### Crystals of space group P4/mmm: band gaps

For 18 crystals of space group P4/mmm, we calculated the band gaps with LDA, running ABINIT. Here is what came out. Before these calculations, we relaxed all structures with r2SCAN. Unlike the other columns, the mean atomic mass comes straight from the formula rather than from the calculations.

```
crystal	mean atomic mass (u)	band gap (eV)
Li6BrClO2	19	4.4
BaZrAl2O6	38	1.7
K2TaNbO6	45	1.5
Ba3Zr2TiO9	52	1.8
TaHO2	53	1.3
Ba2TiSnO6	54	1.8
TaO2F	58	1.5
RbHf2GaO6	61	1.6
TaClO2	62	1.1
Mg2SnPBr3	63	0.0
BaSrHf2O6	68	3.6
TaBrO2	73	1.2
Hf3SnPb2O9	81	2.1
NbAlRh2	81	0.0
SrPbO2	82	0.3
AlRh2Mo	82	0.0
AlRh2W	104	0.0
InAu2Bi3	189	0.0
```

Compare Hf3SnPb2O9 and SrPbO2. Their mean atomic mass values, 81 u and 82 u, are nearly equal, whereas their band gap values, 2.1 eV and 0.3 eV, are clearly apart. Where the mean atomic mass is higher, the band gap is usually smaller.

The trend does not hold for Hf3SnPb2O9 compared with TaHO2. With 81 u against 53 u, Hf3SnPb2O9 has the higher mean atomic mass, but its band gap of 2.1 eV is larger than that of TaHO2, which is 1.3 eV. The mean band gap is 1.8 eV among the 13 crystals that contain oxygen and 0.0 eV among those that don't.

Keep in mind that LDA usually gives band gaps below the measured values. These calculations don't settle whether each crystal can be made. A few of them exist only on paper so far.